I ran SCAN calculations in GPAW 26.7.0 for 11 single layers, and the table collects the resulting band gap, electron affinity and ionisation energy. Before these calculations, the structures had been relaxed with a different method, PBE.

```
crystal,band gap (eV),electron affinity (eV),ionisation energy (eV)
CdHgI4,1.62,4.948,6.6
InS,1.96,4.658,6.6
AlGaIn2Te2Se2,0.68,4.548,5.2
SnPbBr4,2.52,4.336,6.9
MoSe2,1.52,4.020,5.5
GeSnI4,2.10,3.960,6.1
Ga3Se2S,2.38,3.829,6.2
MoTe2,1.17,3.817,5.0
Ge4Te3S,0.92,3.535,4.5
GeTe,0.90,3.497,4.4
Ge2TeS,1.06,3.398,4.5
```

On the whole, the ionisation energy rises along with the band gap: where the band gap is larger, the ionisation energy is usually higher too. The trend does not hold everywhere. Ge2TeS has a larger band gap than AlGaIn2Te2Se2 (1.06 eV vs. 0.68 eV), and still its ionisation energy (4.5 eV) is lower than that of AlGaIn2Te2Se2 (5.2 eV). GeSnI4 and CdHgI4 are another exception: GeSnI4 has the larger band gap of the two (2.10 eV against 1.62 eV), yet its ionisation energy is lower, at 6.1 eV compared with 6.6 eV for CdHgI4.